**Overview of the calculated outward shift of the neighbours and maximum shift of a host atom of point defects in crystals that contain germanium**

Calculations with PET-OMat-S in UPET 0.3.1 were carried out for 11 point defects in crystals that contain germanium. The resulting outward shift of the neighbours and maximum shift of a host atom are summarized in the table.

| crystal | crystal structure | defect | mean outward shift of neighbours (Å) | max. shift of a host atom (Å) |
|---|---|---|---|---|
| Si3Ge5 | Cm | Ge-on-Si antisite (site 1 of 6), cell of 32 atoms | 0.04 | 0.05 |
| Si2GeN4 | Imma | Ge-on-Si antisite (4-fold site), cell of 28 atoms | 0.07 | 0.07 |
| WMo2Ge6 | C222 | Mo-on-Ge antisite (next to 5 Ge, 2 Mo and 3 W), cell of 36 atoms | −0.02 | 0.09 |
| GeBi2Te4 | – | Bi-on-Te antisite (6-fold site), sheet, cell of 28 atoms | −0.03 | 0.33 |
| GeSb4Te4 | P-3m1 | Sb vacancy (3-fold site), cell of 35 atoms | 0.01 | 0.34 |
| SiGe | Imm2 | Si vacancy (site 4 of 5), cell of 49 atoms | −0.25 | 0.35 |
| Ge2Sb2Te5 | Cm | Ge vacancy (site 1 of 2), cell of 35 atoms | −0.02 | 0.37 |
| Ge | P6_3/mmc | Ge vacancy (site 1 of 2), cell of 31 atoms | −0.17 | 0.45 |
| GeSn | P2_1/m | Ge vacancy (next to 4 Sn), cell of 23 atoms | −0.47 | 0.76 |
| Si5Ge2SnC4 | P3m1 | C vacancy (site 3 of 4), cell of 35 atoms | −0.18 | 1.09 |
| Si10GeC | Cm | Si vacancy (site 8 of 10), cell of 47 atoms | −0.52 | 1.52 |

In most cases, the outward shift of the neighbours is smaller where the maximum shift of a host atom is larger. One deviation is seen for the Ge vacancy in Ge compared with the Si vacancy in SiGe: the maximum shift of a host atom is larger for the Ge vacancy in Ge (0.45 Å) than for the Si vacancy in SiGe (0.35 Å), whereas the outward shift of the neighbours of the Ge vacancy in Ge (−0.17 Å) is larger than that of the Si vacancy in SiGe (−0.25 Å). The maximum shift of a host atom is largest for the Si vacancy in Si10GeC (1.52 Å) and smallest for the Ge-on-Si antisite in Si3Ge5 (0.05 Å).